## Crystals that contain scandium and their mean nearest-neighbour distance, effective electron mass and formation energy

Calculations with rev-vdW-DF2, carried out in CP2K 2026.2, yielded the mean nearest-neighbour distance, effective electron mass and formation energy of the 11 crystals that contain scandium shown in the table.

| crystal | structure | mean nearest-neighbour distance (Å) | electron mass (mₑ) | formation energy (eV/atom) |
|---|---|---|---|---|
| ScGe2SbTe5 | P3m1 | 2.96 | 0.3 | -0.446 |
| ScSbTe2Se | Cm | 2.85 | 0.7 | -0.732 |
| ScGe2SbS5 | P3m1 | 2.64 | 0.7 | -0.863 |
| ScSbTeSe2 | R3m | 2.82 | 0.8 | -0.945 |
| ScInN2 | Cmmm | 2.25 | 0.2 | -0.957 |
| ScInN2 | Amm2 | 2.26 | 0.4 | -0.962 |
| Sc2GeTe2Se2 | Imm2 | 2.72 | 0.4 | -1.023 |
| Sc3Al2InN6 | P31m | 1.99 | 0.3 | -1.461 |
| ScAl4GaN6 | Cm | 1.92 | 0.3 | -1.482 |
| MgSc2Se4 | spinel | 2.63 | 0.4 | -1.621 |
| YScAl4N6 | Cm | 1.94 | 0.8 | -1.667 |

Values of mean nearest-neighbour distance extend from 1.92 Å, calculated for ScAl4GaN6, up to 2.96 Å, calculated for ScGe2SbTe5. A higher formation energy is in general accompanied by a larger mean nearest-neighbour distance. An exception is formed by ScInN2 (Cmmm) and Sc2GeTe2Se2: ScInN2 (Cmmm) has the higher formation energy (-0.957 eV/atom against -1.023 eV/atom), yet its mean nearest-neighbour distance is smaller (2.25 Å against 2.72 Å). Likewise, Sc3Al2InN6 is found to have a higher formation energy than MgSc2Se4, -1.461 eV/atom as opposed to -1.621 eV/atom, while its mean nearest-neighbour distance is nevertheless smaller, with 1.99 Å for Sc3Al2InN6 and 2.63 Å for MgSc2Se4.